This table contains calculated bulk modulus, shear modulus and Debye temperature for 10 crystals that contain cobalt. Method: PET-OMat-S. Code: UPET. These results do not establish that every crystal listed can be made. Some of the crystals exist only on paper.

```
crystal             bulk modulus (GPa)  shear modulus (GPa)  elastic Debye temperature (K)
Co4B3 (C2/c)                    260.30                96.34                          584.6
Co3IrW2 (R-3m)                  254.20               120.57                          391.5
MnCr2CoB2 (Cm)                  251.57               147.00                          710.5
CoRu (Cmmm)                     188.80               135.85                          505.9
Al5CoPt3Ru (Amm2)               182.02                59.86                          332.0
CoNi2Cu4Ir (Pc)                 172.66                69.15                          368.4
CrCo2 (I4/mmm)                  168.82               110.67                          531.3
InCo2Sb (P2_1)                  112.04                44.17                          289.8
Al2Co (Fddd)                    111.50                43.95                          434.3
Fe2Co2Ni3Pd (Pmm2)              107.79                85.89                          443.9
```

Extremes of Debye temperature: maximum 710.5 K (MnCr2CoB2), minimum 289.8 K (InCo2Sb). The table shows a broad positive relation between shear modulus and Debye temperature: a higher shear modulus usually accompanies a higher Debye temperature. A deviation: Co3IrW2 has shear modulus 120.57 GPa and Debye temperature 391.5 K, while Co4B3 has shear modulus 96.34 GPa and Debye temperature 584.6 K. Although the shear modulus of Co3IrW2 is higher, its Debye temperature is lower.